# Computed mean nearest-neighbour distance, surface energy, band gap and electron affinity of films that contain oxygen

This table collects mean nearest-neighbour distance, surface energy, band gap and electron affinity for 9 films that contain oxygen, each calculated with PBE in Quantum ESPRESSO.

```
crystal       crystal structure    film  mean nearest-neighbour distance (Å)  surface energy (J/m²)  band gap (eV)  electron affinity (eV)
MgO(110)              rock salt  15.0 Å                                 2.08                   2.16            2.1                    2.54
SiO2(100)                C222_1  13.1 Å                                 1.59                   1.74            1.6                    4.86
GeO2(100)                  Pbcn   6.6 Å                                 1.84                   1.30            1.9                    6.48
Ga2O3(110)                 C2/m   9.0 Å                                 1.86                   1.28            1.9                    4.99
ZrO2(001)              I4_1/amd  16.2 Å                                 2.08                   1.10            3.1                    2.83
Al2O3(11-20)                R3m   6.1 Å                                 1.79                   1.01            3.9                    2.76
ZrTiO4(001)                P2/c   7.7 Å                                 1.93                   0.95            2.5                    3.74
TiO2(100)                rutile   4.6 Å                                 1.82                   0.55            3.2                    4.76
LaVO4(100)             I4_1/amd   3.8 Å                                 1.83                   0.46            3.4                    3.37
```

On the whole, band gap runs against surface energy: where the surface energy is higher, the band gap tends to be smaller. Al2O3(11-20) and TiO2(100) go against this: Al2O3(11-20) has the higher surface energy of the two (1.01 J/m² against 0.55 J/m²), yet its band gap is larger, 3.9 eV against 3.2 eV.